# Results for crystals that contain iron: net spin moments per atom

The table lists the net spin moments per atom of 11 crystals that contain iron, which we calculate with rSCAN in VASP 6.6.1. Before these calculations, PBEsol relaxes all crystal structures. Unlike the other columns, the mean atomic mass follows directly from the formula.

| crystal | net moment per atom (μB) | mean atomic mass (u) |
|---|---|---|
| Fe3Pt (Cu3Au type) | 2.26 | 90.7 |
| YFe5 (P6/mmm) | 1.89 | 61.4 |
| Fe3ReN (Pm-3m) | 1.34 | 73.6 |
| FeNi3 (Cu3Au type) | 1.30 | 58.0 |
| Fe2Ni2Ru (I4mm) | 1.26 | 66.0 |
| CaFeF4 (I4/mcm) | 0.67 | 28.7 |
| FeBi (Cmcm) | 0.00 | 132.4 |
| FeP (Pnma) | 0.00 | 43.4 |
| FeTe (NiAs type) | 0.00 | 91.7 |
| FeGe2 (I4/mcm) | 0.00 | 67.0 |
| FeAs (Pnma) | 0.00 | 65.4 |

For these crystals, the mean atomic mass tells us little about the net spin moment per atom: the two show no clear relation.